**Crystals of space group P-6m2 that contain bismuth: calculated volume per atom, formation energy and density**

This table gives the volume per atom, formation energy and density of 6 crystals of space group P-6m2 that contain bismuth. Every value was computed with r2SCAN using GPAW 26.7.0.

```
crystal	volume per atom (Å³)	formation energy (eV/atom)	density (g/cm³)
Au2SnBi	24.613	-0.06	12.171
Cu2SnBi	20.098	0.08	9.394
InAgBi2	28.633	0.09	9.289
Be3InBi2P	21.888	0.17	6.403
BaBi	46.322	-1.07	6.207
BaLiBi	34.048	-0.97	5.743
```

Sorting by formation energy shows a tendency: the higher the formation energy, the smaller the volume per atom, with some departures. Consider InAgBi2 and Au2SnBi. Although the formation energy of InAgBi2 is higher (0.09 eV/atom against -0.06 eV/atom), its volume per atom is larger: 28.633 Å³ against 24.613 Å³.